## Crystals that contain oxygen compared by band gaps

This table covers 16 crystals that contain oxygen. Their band gaps were calculated in FLEUR at the LDA (VWN) level. Before these calculations, the crystal structures were relaxed with rev-vdW-DF2. Unlike the other columns, the mean atomic mass follows directly from the formula.

\begin{tabular}{lrr}
\hline
crystal & band gap (eV) & mean atomic mass (u) \\
\hline
CrClO (P2/c) & 1.0 & 34.5 \\
MgGeO2 (P4mm) & 1.4 & 32.2 \\
ZnSnO2 (P4mm) & 1.5 & 54.0 \\
CuGe2SnO5 (P3m1) & 0.0 & 45.3 \\
Si6O (P-31m) & 0.0 & 26.4 \\
MgSnO2 (P4mm) & 1.6 & 43.8 \\
CuO (P4/nmm) & 0.0 & 39.8 \\
SnPbO2 (P4mm) & 0.7 & 89.5 \\
Bi2TeO2 (R3m) & 0.1 & 115.5 \\
PbO (P4/nmm) & 1.3 & 111.6 \\
Ni2SI2O (Pmm2) & 0.0 & 69.9 \\
SnPbO2 (Pma2) & 1.5 & 89.5 \\
NiO2 (P-3m1) & 0.6 & 30.2 \\
SnO (P4/nmm) & 0.2 & 67.4 \\
CdFeO2 (P4/mmm) & 0.0 & 50.1 \\
MgPbO2 (P4mm) & 1.8 & 65.9 \\
\hline
\end{tabular}

- Within this set, band gap and mean atomic mass appear unrelated.
- Down the group, the band gap rises at every step: MgGeO2 1.4 eV, MgSnO2 1.6 eV, MgPbO2 1.8 eV.
- The 3 crystals that contain magnesium have a mean band gap of 1.6 eV, the others 0.5 eV.